Using VASP 6.6.1 with r2SCAN, band gap, effective electron mass and effective hole mass were calculated for 9 crystals that contain lithium. The table gives the results. Relaxation of the structures was done separately, with PBE, before the runs listed here.

```
crystal	structure	band gap (eV)	electron mass (mₑ)	hole mass (mₑ)
Li2HCl	P4/mbm	3.434	0.48	0.740
Li3BiO4	Pmn2_1	1.759	0.58	1.192
Li8S3O	Pm-3m	3.576	0.46	0.828
Li4AgCl5	R-3m	3.747	0.78	3.045
LiMgP	P-62m	0.686	0.31	0.375
Li2Pt4BiAsO8	P4mm	0.809	0.43	0.590
Li4AgI5	R-3m	3.153	0.66	1.015
Na3Li3As2	P3m1	1.231	0.16	0.448
Li4BrCl3	Cmmm	6.325	0.47	0.928
```

In general, effective hole mass and band gap go up together here, with a few departures. Not every pair fits. Li3BiO4 has 1.192 mₑ for the effective hole mass and Li8S3O has 0.828 mₑ, but the band gap of Li3BiO4 (1.759 eV) is smaller than that of Li8S3O (3.576 eV). Splitting the table, the 3 crystals that contain chlorine give a mean band gap of 4.502 eV, and the remaining ones 1.869 eV.